### Films that contain phosphorus compared by electron affinity and band gap

We calculate the electron affinity and band gap of 11 films that contain phosphorus with LDA in CP2K 2026.2 and collect the values in the table below.

| crystal | crystal structure | film | electron affinity (eV) | band gap (eV) |
|---|---|---|---|---|
| BP(110) | zinc blende | 9.6 Å | 5.32 | 0.38 |
| Ga3As2P(010) | Imm2 | 5.9 Å | 4.99 | 0.22 |
| GaAlP2(100) | P-4m2 | 9.6 Å | 4.78 | 0.83 |
| Zn2Ge2As3P(110) | – | 8 Å, P at the surface | 4.68 | 0.45 |
| AlGaPN(11-20) | R3m | 7.1 Å | 4.49 | 0.99 |
| GaP(110) | zinc blende | 11.7 Å | 4.42 | 1.00 |
| Al5SbAs2P2(010) | Imm2 | 8.1 Å | 4.40 | 0.66 |
| Ga2In3As2P3(010) | Imm2 | 8.1 Å | 4.20 | 0.90 |
| AlIn2P3(010) | Cc | 10.5 Å | 4.04 | 1.45 |
| AlIn2SbP2(010) | Imm2 | 4.3 Å | 3.79 | 0.92 |
| YPO4(110) | I4_1/amd | 12.2 Å | 2.86 | 4.84 |

Ga3As2P(010) shows the smallest band gap, 0.22 eV, and YPO4(110) the largest, 4.84 eV. The band gap and the electron affinity largely move in opposite directions. Compare AlGaPN(11-20) with Al5SbAs2P2(010): AlGaPN(11-20) has the larger band gap (0.99 eV versus 0.66 eV) but the larger electron affinity (4.49 eV versus 4.40 eV).